Using PET-OMAD-S in UPET 0.3.1, we calculated the elastic constant C11, elastic constant C44 and Poisson's ratio of 14 crystals that contain selenium, and the results are listed below.

| crystal | structure | C11 (GPa) | C44 (GPa) | Poisson's ratio |
|---|---|---|---|---|
| CdSnTeSe | P3m1 | 53 | 12 | 0.40 |
| AlAgSe2 | I-42d | 75 | 13 | 0.39 |
| Mg3Cd2Se2S3 | R3m | 76 | 13 | 0.37 |
| ZnHg7Te5Se3 | R3m | 66 | 11 | 0.37 |
| Cd5TeSe4 | I-4m2 | 73 | 21 | 0.37 |
| Y2Se3 | R-3c | 90 | 26 | 0.35 |
| CdSnPbSe3 | P3m1 | 82 | 30 | 0.32 |
| Sn4PbSe5 | I4/mmm | 80 | 9 | 0.31 |
| Nb4SeS3 | P-6m2 | 217 | 115 | 0.31 |
| Zn2BeSe3 | I-4m2 | 119 | 43 | 0.29 |
| CaAl2Se4 | I-4 | 72 | 15 | 0.28 |
| KInSe2 | I4/mcm | 37 | 9 | 0.26 |
| RbLiSe | P4/nmm | 46 | 12 | 0.24 |
| Be4Te3Se | P-4m2 | 125 | 53 | 0.23 |

The highest Poisson's ratio in the table belongs to CdSnTeSe (0.40). The lowest Poisson's ratio belongs to Be4Te3Se (0.23). There is no obvious link between Poisson's ratio and elastic constant C44 among these crystals.